## Values of minimum direct gaps across crystals of space group C2/m

This table holds the minimum direct gaps for 9 crystals of space group C2/m. None of it is measured: the numbers were computed with WC, using SIESTA. We did not relax the structures again here. They come from an earlier relaxation with PBE. The mean atomic mass column is taken from the formula, not from any of the runs.

\begin{tabular}{lrr}
\hline
crystal & mean atomic mass (u) & minimum direct gap (eV) \\
\hline
Al2O3 & 20.4 & 4.572 \\
Sr2MgB2O6 & 28.8 & 4.476 \\
LiNbO3 & 29.6 & 3.675 \\
ZrHfTi2O8 & 41.1 & 2.034 \\
Zr2N2O & 45.3 & 2.001 \\
Ga2O3 & 37.5 & 1.811 \\
Ga3AlN4 & 36.5 & 1.260 \\
AlIn3N4 & 53.4 & 0.733 \\
In2O3 & 55.5 & 0.556 \\
\hline
\end{tabular}

- Where the minimum direct gap is larger, the mean atomic mass is usually lower.
- An exception to watch for is ZrHfTi2O8. Its minimum direct gap of 2.034 eV is above the 1.260 eV of Ga3AlN4, and still its mean atomic mass (41.1 u) is higher than that of Ga3AlN4 (36.5 u).
- The minimum direct gap ranges from 0.556 eV for In2O3 up to 4.572 eV for Al2O3.
- For Al2O3 4.572 eV, Ga2O3 1.811 eV, In2O3 0.556 eV, where one element steps down its group, the minimum direct gap drops steadily from one member to the next.
- Averaged over the 3 crystals that contain nitrogen, the minimum direct gap is 1.331 eV, compared with 2.854 eV for the remaining ones.